In this exercise we work with 9 crystals of four elements, whose elastic constant C12 and shear modulus were computed at the GFN1-xTB level in tblite.

```json
[
  {"crystal": "Al2Ga6As7P (P3m1)", "C12 (GPa)": 39, "shear modulus (GPa)": 29},
  {"crystal": "Ga4SbAs2P (I-42m)", "C12 (GPa)": 46, "shear modulus (GPa)": 29},
  {"crystal": "GaIn4As2P3 (R3m)", "C12 (GPa)": 48, "shear modulus (GPa)": 21},
  {"crystal": "Al5InAsP5 (R3)", "C12 (GPa)": 49, "shear modulus (GPa)": 32},
  {"crystal": "Al3Ga3SbAs5 (P3m1)", "C12 (GPa)": 51, "shear modulus (GPa)": 23},
  {"crystal": "Al2Ga5SbAs6 (R3m)", "C12 (GPa)": 55, "shear modulus (GPa)": 21},
  {"crystal": "AlGa3SbP3 (P3m1)", "C12 (GPa)": 60, "shear modulus (GPa)": 27},
  {"crystal": "Al2InAsP4 (P3m1)", "C12 (GPa)": 83, "shear modulus (GPa)": 19},
  {"crystal": "Co6PdPtSi8 (R3)", "C12 (GPa)": 132, "shear modulus (GPa)": 54}
]
```

Comparing shear modulus with elastic constant C12 row by row, no consistent pattern appears. Of all entries, Co6PdPtSi8 shows the highest shear modulus (54 GPa), while Al2InAsP4 shows the lowest (19 GPa).